**A table of density and formation energy for crystals of space group Cm**

Below are 7 crystals of space group Cm with their density and formation energy, each calculated with revPBE+D3(BJ) using CP2K.

```
crystal       density (g/cm³)  formation energy (eV/atom)
In6Te2C3S               5.994                       0.422
AlGaIn4As2P4            4.723                      −0.242
Ga2SbP                  5.072                      −0.171
AlB2AsN2                2.797                      −0.489
GaIn2BiSb2              6.207                       0.013
AlIn2AsP2               4.502                      −0.260
Ga2AsP                  4.792                      −0.337
```

Crystals with a higher formation energy mostly have a higher density as well, though the trend is not strict. One exception is In6Te2C3S, with a formation energy of 0.422 eV/atom and a density of 5.994 g/cm³, compared with GaIn2BiSb2, with a formation energy of 0.013 eV/atom and a density of 6.207 g/cm³. Its formation energy is higher, but its density is lower. Crystals that contain arsenic, 4 in this table, average −0.332 eV/atom in formation energy, while the others average 0.088 eV/atom.